Listed are 18 crystals of space group P6_3/m together with their formation energy and band gap on the k-point mesh. The numbers come from calculations with PBE+U, run in VASP. A gap below 0.1 eV counts as zero.

| crystal | formation energy (eV/atom) | gap on the k-point mesh (eV) |
|---|---|---|
| Ba4V2O9 | −2.934 | 2.21 |
| Mn2Te3O9 | −1.603 | 0.00 |
| Rb2VSi3O9 | −2.918 | 1.79 |
| GdIr3SiB3 | −0.298 | 0.00 |
| Gd3IrRu | −0.425 | 0.00 |
| Co2Te3O9 | −1.338 | 1.28 |
| Gd3WCl3O6 | −3.094 | 3.43 |
| Rb2VGe3O9 | −2.223 | 1.73 |
| Mn2S3O9 | −1.768 | 0.60 |
| Cr2Se3O9 | −1.637 | 3.18 |
| Gd3MnFeC6 | −0.216 | 0.00 |
| Eu3FeC3 | 0.193 | 0.00 |
| Mn2Se3O9 | −1.484 | 0.00 |
| Ba2Sr2V2O9 | −2.940 | 2.46 |
| Ca4V2O9 | −3.018 | 2.54 |
| K2VGe3O9 | −2.226 | 1.77 |
| Eu3Fe2C6 | 0.021 | 0.00 |
| Ni2S3O9 | −1.470 | 0.59 |

If you separate out the 13 crystals that contain oxygen, their mean band gap on the k-point mesh comes to 1.66 eV. The remaining crystals have a mean of 0.00 eV. Looking down the table, you will see that a smaller band gap on the k-point mesh mostly comes with a higher formation energy, although not in every case. A case that breaks the pattern is Cr2Se3O9. Its formation energy of −1.637 eV/atom is higher than the −2.918 eV/atom of Rb2VSi3O9, and yet its band gap on the k-point mesh, at 3.18 eV, is larger than the 1.79 eV of Rb2VSi3O9. Likewise, Co2Te3O9 has a higher formation energy than Mn2Te3O9 (−1.338 eV/atom and −1.603 eV/atom), while its band gap on the k-point mesh of 1.28 eV is larger than the 0.00 eV found for Mn2Te3O9.